## Calculated formation energies for crystals that contain tellurium

The workflow computed formation energies for 14 crystals that contain tellurium. It used PBE as the method and Quantum ESPRESSO as the program. The results are collected in the following table. The column for mean atomic mass does not come from the calculations. It is derived from the formula of each crystal.

<table>
<tr><th>crystal</th><th>mean atomic mass (u)</th><th>formation energy (eV/atom)</th></tr>
<tr><td>ZnHgSnTe3 (P3m1)</td><td>127.91</td><td>-0.1864</td></tr>
<tr><td>NaBiTe2 (P3m1)</td><td>121.79</td><td>-0.4043</td></tr>
<tr><td>Ag2Te (P2_1/c)</td><td>114.45</td><td>-0.0521</td></tr>
<tr><td>CdSn2Te2Se (P2_1/m)</td><td>114.00</td><td>-0.3271</td></tr>
<tr><td>GaInAg2Te4 (Ama2)</td><td>113.84</td><td>-0.2312</td></tr>
<tr><td>Cd4Te2SeS (C2/m)</td><td>101.98</td><td>-0.3539</td></tr>
<tr><td>Mn2CdTe3 (P-6m2)</td><td>100.85</td><td>-0.1748</td></tr>
<tr><td>BaCd2TeC (P3m1)</td><td>100.35</td><td>0.0430</td></tr>
<tr><td>Ba3Zr2Te3S4 (I4mm)</td><td>92.12</td><td>-1.5465</td></tr>
<tr><td>ScCuTe2 (R-3m)</td><td>90.93</td><td>-0.6094</td></tr>
<tr><td>Ga6SbPTe4 (C2/m)</td><td>90.12</td><td>-0.1310</td></tr>
<tr><td>Zn3BeTe4 (Cm)</td><td>89.44</td><td>-0.4209</td></tr>
<tr><td>Cu4TeSeS2 (R3m)</td><td>65.61</td><td>-0.1213</td></tr>
<tr><td>SrGeTeS6 (P-31c)</td><td>53.36</td><td>-0.3448</td></tr>
</table>

The formation energy is highest for BaCd2TeC (0.0430 eV/atom) and lowest for Ba3Zr2Te3S4 (-1.5465 eV/atom). In this table, the mean atomic mass and the formation energy show no clear relation.